We start from a table of 10 crystals that contain indium. The columns give the band gap and effective hole mass, which were obtained from LDA calculations run in SIESTA 5.4.2. The atomic positions and cell shapes were taken from a relaxation with PBEsol. The mean atomic mass is not a result of the calculations. It follows directly from the chemical formula. As always with such calculations, they do not show whether all of these crystals can be made, and some have only been studied on paper.

| crystal | band gap (eV) | hole mass (mₑ) | mean atomic mass (u) |
|---|---|---|---|
| AlInC3N6 (R3c) | 2.263 | 1.66 | 24 |
| AlGaIn4P6 (P3m1) | 0.609 | 0.20 | 62 |
| AlInTeC (R3m) | 0.672 | 0.21 | 70 |
| YAl2InN4 (P2/m) | 1.252 | 0.54 | 39 |
| Ga5InN6 (R3) | 1.497 | 0.40 | 46 |
| Ga2InP3 (P3m1) | 0.881 | 0.18 | 58 |
| YSc4InN6 (Pm) | 0.409 | 0.39 | 39 |
| InAlN2 (P3m1) | 1.093 | 0.43 | 42 |
| Al2In3SbP4 (Cm) | 0.752 | 0.32 | 64 |
| YScInN3 (Imm2) | 1.057 | 0.61 | 48 |

Reading down the effective hole mass column, AlInC3N6 has the largest value at 1.66 mₑ, and Ga2InP3 has the smallest at 0.18 mₑ. Here the two properties run against each other: where the mean atomic mass is higher, the effective hole mass is usually smaller. Compare YScInN3 and YSc4InN6. YScInN3 has the higher mean atomic mass, 48 u against 39 u. But its effective hole mass, 0.61 mₑ, is larger than the 0.39 mₑ of YSc4InN6. The same kind of exception turns up again for AlInTeC and Ga2InP3. Here AlInTeC has the higher mean atomic mass, 70 u against 58 u for Ga2InP3, yet its effective hole mass of 0.21 mₑ is larger than the 0.18 mₑ found for Ga2InP3.